### Computed Fermi velocity and density of states near the Fermi level across crystals that contain palladium

Listed below are the Fermi velocity and density of states near the Fermi level of 7 crystals that contain palladium. The numbers come from calculations with PBEsol as the method and FLEUR as the code. Structural relaxation was not part of these runs. It had been done before, with PBE. Unlike the other columns, the mean atomic mass needs no calculation. It is fixed by the chemical formula.

| crystal | structure | mean atomic mass (u) | mean Fermi velocity (×10⁵ m/s) | DOS within 0.2 eV of the Fermi level (states/eV per atom) |
|---|---|---|---|---|
| AgPd2Sn | F-43m | 109.86 | 8.826 | 0.4 |
| PdPtSi | I-4m2 | 109.86 | 6.731 | 0.4 |
| PdSi | P4/nmm | 67.25 | 6.999 | 0.3 |
| Pd2Pt | CdI2 type | 135.97 | 2.958 | 2.0 |
| Co2PdPt | Pmmm | 104.84 | 2.839 | 1.2 |
| Pd2BiSb | P-6m2 | 135.90 | 7.812 | 0.5 |
| MnCoCuPd | Pmm2 | 70.96 | 2.939 | 0.8 |

In the Fermi velocity column, the top value is found for AgPd2Sn and the bottom value for Co2PdPt, 8.826 ×10⁵ m/s and 2.839 ×10⁵ m/s respectively. As a rule, where the density of states near the Fermi level is higher, the Fermi velocity is lower. The density of states near the Fermi level of AgPd2Sn is higher than that of PdSi, 0.4 states/eV per atom compared with 0.3 states/eV per atom, and still its Fermi velocity is higher: 8.826 ×10⁵ m/s for AgPd2Sn, 6.999 ×10⁵ m/s for PdSi.